Elastic constant C12 and lattice parameter a across crystals of space group I-4m2 that contain germanium

For 9 crystals of space group I-4m2 that contain germanium, we calculated the elastic constant C12 and lattice parameter a with PET-OMAD-S, using UPET 0.3.1, and collect the results here.

```
crystal    C12 (GPa)  a (Å)
Si2GeSnC2       65.0  3.445
ZrGeO4         104.9  3.814
GeSn3C2         61.2  3.742
SiGe5           26.8  3.978
WGeO4           81.9  3.838
SrCuAgGe2       27.6  4.332
ZrSi4Ge5        33.2  3.909
Si2Ge3Pb        34.9  4.066
Si5Ge3C2        55.1  3.539
```

Broadly, a higher elastic constant C12 goes with a smaller lattice parameter a in this set. WGeO4 runs against this trend: its elastic constant C12 is higher than that of Si5Ge3C2 (81.9 GPa against 55.1 GPa), yet its lattice parameter a, at 3.838 Å, is larger than the 3.539 Å of Si5Ge3C2.

Taken as a group, the 5 crystals that contain silicon have a mean elastic constant C12 of 43.0 GPa, while the others have one of 68.9 GPa. Of all entries, ZrGeO4 has the highest elastic constant C12, at 104.9 GPa, and SiGe5 the lowest, at 26.8 GPa.